The table lists the work function and density of states near the Fermi level of 12 films with (110) faces, calculated with r2SCAN in GPAW 26.7.0. Before the calculations, the structures were relaxed using PBEsol.

| crystal | crystal structure | film | work function (eV) | DOS within 0.2 eV of the Fermi level (states/eV per atom) |
|---|---|---|---|---|
| WMoSi2Ge2(110) | C2/m | 12.0 Å | 5.026 | 0.428 |
| AlNiCuRh(110) | Pmm2 | 4.3 Å | 4.916 | 0.925 |
| Mo(110) | bcc | 6.6 Å | 4.712 | 0.902 |
| AlPt(110) | P2_13 | 10.3 Å | 4.638 | 0.335 |
| Ti2Ni2GeSn(110) | – | 8 Å, Sn at the surface | 4.617 | 0.505 |
| TiCoCu2(110) | P4mm | 8.6 Å | 4.606 | 0.468 |
| Co2C(110) | Pnnm | 12.2 Å | 4.413 | 1.073 |
| Ti2HgSn(110) | Pmmm | 4.8 Å | 4.336 | 1.094 |
| Ta3Co2Mo(110) | Fmm2 | 4.2 Å | 4.145 | 1.080 |
| Ta3Nb2C5(110) | – | 8 Å, Nb at the surface | 4.001 | 0.293 |
| YAuPb(110) | half-Heusler | 11.9 Å | 3.936 | 0.373 |
| ZrTiCo2(110) | – | 8 Å, Zr at the surface | 3.528 | 0.665 |

Ti2HgSn(110) has the highest density of states near the Fermi level (1.094 states/eV per atom), while Ta3Nb2C5(110) has the lowest density of states near the Fermi level (0.293 states/eV per atom). The data show no evident relation between the density of states near the Fermi level and the work function.